The shear modulus and elastic constant C11 of crystals that contain ruthenium

The table below lists the shear modulus and elastic constant C11 of 10 crystals that contain ruthenium. I calculated all values with PBEsol in the unnamed plane-wave code.

```
crystal	shear modulus (GPa)	C11 (GPa)
TaAl2Ru (I4/mmm)	53.08	231.7
Al3PtRu2 (P4/mmm)	104.72	319.6
AgRu2W (Heusler)	64.42	298.3
RuSn2 (I4/mcm)	69.35	235.3
LaSc2RuO6 (R3)	42.18	227.8
Al3Ru3W2 (P-6m2)	72.44	335.8
Ru6WMo (P-6m2)	185.09	565.1
Nb2CoRu (P4/mmm)	47.37	282.4
AgRhRu2 (P3m1)	104.81	464.3
TaRuCN (P3m1)	113.74	418.0
```

The highest elastic constant C11 in the table belongs to Ru6WMo, at 565.1 GPa, and the lowest to LaSc2RuO6, at 227.8 GPa. I see a general tendency for the elastic constant C11 to be higher when the shear modulus is higher. It is a tendency, not a law. The tendency does not hold for TaAl2Ru compared with Nb2CoRu. Although the shear modulus of TaAl2Ru is higher (53.08 GPa against 47.37 GPa), its elastic constant C11, 231.7 GPa, is lower than the 282.4 GPa of Nb2CoRu. For Al3PtRu2 and AgRhRu2, the shear moduli of 104.72 GPa and 104.81 GPa are practically the same, while the elastic constants C11 of 319.6 GPa and 464.3 GPa differ clearly.